## Calculated band gaps of crystals of four elements

The table lists the calculated band gaps of 17 crystals of four elements, obtained with r2SCAN+D3(BJ) in VASP. Before the calculations, each structure was relaxed with PBE. Mean atomic masses are obtained from the formulas alone and are not results of the calculations.

\begin{tabular}{lrrr}
\hline
crystal & structure & mean atomic mass (u) & band gap (eV) \\
\hline
Zn3Si2GeN6 & P31m & 34 & 0.29 \\
AlInSbN & Pmm2 & 69 & 0.00 \\
GaInAsP & Pmm2 & 73 & 0.49 \\
BaSrBi2Sb2 & Cm & 148 & 0.00 \\
Al2InAsP2 & Cm & 51 & 1.64 \\
AlGaAsN & Pm & 46 & 0.00 \\
La2ZnP2Te & P-6m2 & 89 & 1.53 \\
AlGa3InAs5 & Imm2 & 73 & 0.65 \\
AlGa3InSb5 & Imm2 & 96 & 0.25 \\
GaSbAsN & Pm & 70 & 0.00 \\
CsCdI2Cl & Pmmm & 107 & 2.15 \\
LaLuAl2O6 & I-42m & 46 & 4.36 \\
AlGaSbAs & R3m & 73 & 0.68 \\
CaLaSn2O6 & R32 & 51 & 0.00 \\
Ca2CuBiO4 & P4/mmm & 52 & 0.00 \\
SiGeSn2O8 & P2/m & 39 & 1.85 \\
AlGa3InN5 & Imm2 & 42 & 1.54 \\
\hline
\end{tabular}

For the 3 crystals that contain lanthanum, the mean band gap is 1.96 eV, compared with 0.68 eV for the rest. In this set, the band gap does not follow the mean atomic mass in any clear way.